### Crystals with the rock-salt structure compared by density, lattice parameter a and maximum zone-centre phonon frequency without LO shift

We calculate the density, lattice parameter a and maximum zone-centre phonon frequency without LO shift of 6 crystals with the rock-salt structure. We use HSE06 and run the calculations in the unnamed code. The table below shows the results. The mean atomic mass is not a calculated result. It follows from the formula alone.

```json
[
  {"crystal": "TaGe", "density (g/cm³)": 11.86, "mean atomic mass (u)": 126.8, "a (Å)": 5.22, "max. phonon at Γ, no LO shift (cm⁻¹)": 245.6},
  {"crystal": "TaC", "density (g/cm³)": 14.56, "mean atomic mass (u)": 96.5, "a (Å)": 4.45, "max. phonon at Γ, no LO shift (cm⁻¹)": 569.6},
  {"crystal": "ZnSe", "density (g/cm³)": 6.33, "mean atomic mass (u)": 72.2, "a (Å)": 5.33, "max. phonon at Γ, no LO shift (cm⁻¹)": 34.4},
  {"crystal": "ZrS", "density (g/cm³)": 5.85, "mean atomic mass (u)": 61.6, "a (Å)": 5.19, "max. phonon at Γ, no LO shift (cm⁻¹)": 254.4},
  {"crystal": "ZrO", "density (g/cm³)": 7.58, "mean atomic mass (u)": 53.6, "a (Å)": 4.55, "max. phonon at Γ, no LO shift (cm⁻¹)": 412.5},
  {"crystal": "ZnS", "density (g/cm³)": 4.94, "mean atomic mass (u)": 48.7, "a (Å)": 5.08, "max. phonon at Γ, no LO shift (cm⁻¹)": 73.8}
]
```

The density ranges from 4.94 g/cm³ for ZnS to 14.56 g/cm³ for TaC. Crystals with a higher density mostly have a higher mean atomic mass as well. TaGe has a density of 11.86 g/cm³ and a mean atomic mass of 126.8 u. TaC has a higher density, 14.56 g/cm³. Its mean atomic mass, 96.5 u, is nonetheless lower. This pair goes against the trend. The atoms of TaGe are heavier, yet TaGe is the less dense crystal. They take up more room: 17.750 Å³ per atom against 11.006 Å³ for TaC. Density is mean atomic mass over volume per atom, so the larger volume decides the matter.